**Net spin moment per atom and degree of spin polarisation near the Fermi level across a set of crystals of space group P3m1**

For 14 crystals of space group P3m1 I calculated the net spin moment per atom and degree of spin polarisation near the Fermi level with PBE, using Quantum ESPRESSO. The results are in the table. The geometries came from an earlier relaxation with PBEsol.

```
crystal      net moment per atom (μB)  degree of spin polarisation (%)
Mn2PCl                           1.54                            61.16
MnCoPt2                          1.45                             2.27
Mn3Cu3BiSb2                      1.44                            28.49
Co8NiRu                          1.31                            48.94
MnFe2PtGe2                       1.17                            17.85
Co2NiIr                          1.09                            22.23
MnFe2NiGe2                       0.99                            26.33
FeNi4Pt                          0.91                            74.30
Co2NiRu                          0.84                            30.24
Co2SO                            0.52                             5.70
VMnAsP                           0.41                             4.80
Co3NiSiPb                        0.40                            46.78
Al3CoPt4                         0.16                            25.28
Al3CoNiRh                        0.09                             2.70
```

I could not see any clear link between the degree of spin polarisation near the Fermi level and the net spin moment per atom in these results.